Sheets that contain selenium: minimum direct gap, interlayer binding energy and mean nearest-neighbour distance

The values of minimum direct gap, interlayer binding energy and mean nearest-neighbour distance in the table come from LDA calculations in Quantum ESPRESSO 7.5 on 8 sheets that contain selenium.

```
crystal,form,minimum direct gap (eV),binding energy of the two layers (J/m²),mean nearest-neighbour distance (Å)
WSeS,"turned 180°, S over W",1.31,0.21,2.4277
Ga2TeSe,"turned 180°, Te over a hollow",0.91,0.16,2.4744
PtSe2,"parallel, Se over Pt",1.07,0.20,2.4844
MoSe2,"parallel, Se over a hollow",1.56,0.22,2.5016
WSe2,"turned 180°, Se over a hollow",1.72,0.16,2.5103
ZrSeS,"turned 180°, S over Zr",1.03,0.19,2.5712
MoTeSe,"turned 180°, Se over Te",0.83,0.10,2.5737
SnSe2,"turned 180°, Se over Se",0.89,0.07,2.6900
```

Crystals with a larger mean nearest-neighbour distance mostly have a lower interlayer binding energy. MoSe2 and Ga2TeSe run against this tendency: MoSe2 has the larger mean nearest-neighbour distance of the two (2.5016 Å against 2.4744 Å), yet its interlayer binding energy, 0.22 J/m², is higher than that of Ga2TeSe, 0.16 J/m².